## A comparison of volume per atom, formation energy and effective electron mass across crystals that contain indium

Calculations with r2SCAN in the unnamed plane-wave code provide the volume per atom, formation energy and effective electron mass of 17 crystals that contain indium, which are set out in the table below.

```
crystal,structure,volume per atom (Å³),formation energy (eV/atom),electron mass (mₑ)
NaSrIn3P4,P-43m,27.694,-0.4310,0.080
Ga4In4AsP7,Pm,23.197,-0.4235,0.091
CaInAsO,P6_3mc,21.295,-1.6289,0.171
GaInS3,P6_3/mmc,21.159,-0.6689,0.074
Y2ScInF12,I-42m,18.858,-3.9331,0.917
LaNb2InO7,I-4m2,16.087,-2.8357,0.546
AlIn4N5,R3m,14.542,-0.3115,0.049
CaIn2O4,spinel,14.271,-2.2482,0.315
BaCaInRuO6,F-43m,13.318,-2.1246,1.668
GaInF6,R-3,12.983,-2.8595,0.509
InAlN2,P-6m2,12.591,-0.4631,0.162
Ga2InB3P3N3,P31m,12.446,-0.4208,0.234
Y2ScGa2InN6,Cm,12.255,-0.9677,0.206
ScInN2,Fd-3m,12.006,-1.0290,0.315
Al2GaInN4,Pm,11.795,-0.9297,0.215
Y3ScAl4In4N12,P3m1,11.592,-0.9486,0.540
ZnAlInO4,Imma,11.060,-2.2548,0.282
```

- Within this set, BaCaInRuO6 has the largest effective electron mass, at 1.668 mₑ, whereas AlIn4N5 has the smallest effective electron mass, at 0.049 mₑ.
- As a rough tendency, rather than a strict rule, the formation energy is lower for those crystals whose effective electron mass is larger.
- BaCaInRuO6 runs against this tendency: its effective electron mass of 1.668 mₑ is larger than that of GaInF6 (0.509 mₑ), yet its formation energy, -2.1246 eV/atom, is higher than the -2.8595 eV/atom found for GaInF6.
- Averaging the effective electron mass separately gives 0.718 mₑ for the 3 crystals that contain calcium and 0.301 mₑ for the rest of the table.
- LaNb2InO7 and Y3ScAl4In4N12 have nearly the same effective electron mass, 0.546 mₑ and 0.540 mₑ, yet their values of formation energy differ clearly, at -2.8357 eV/atom and -0.9486 eV/atom.